Collected here are the net spin moment per atom, formation energy and lattice parameter a of 7 crystals of space group Fm-3m that contain cobalt, as obtained from r2SCAN+rVV10 calculations in the unnamed code.

| crystal | net moment per atom (μB) | formation energy (eV/atom) | a (Å) |
|---|---|---|---|
| Fe7Co | 2.7 | 0.0906 | 7.23 |
| TiCoF6 | 0.4 | -3.0994 | 7.71 |
| HfCoF6 | 0.4 | -3.3013 | 8.01 |
| In2Co6CN | 0.7 | -0.0136 | 7.64 |
| CoSnF6 | 0.4 | -2.4714 | 7.94 |
| ZrCoF6 | 0.4 | -3.2826 | 8.03 |
| La2ZrCoO6 | 0.3 | -3.0823 | 8.02 |

In most cases, a crystal with a larger lattice parameter a has a smaller net spin moment per atom. Compared with La2ZrCoO6, ZrCoF6 has the larger lattice parameter a (8.03 Å against 8.02 Å). Even so, its net spin moment per atom is larger: 0.4 μB against 0.3 μB. No single direction holds for the lattice parameter a along TiCoF6 7.71 Å, ZrCoF6 8.03 Å, HfCoF6 8.01 Å, although only one element changes down its group.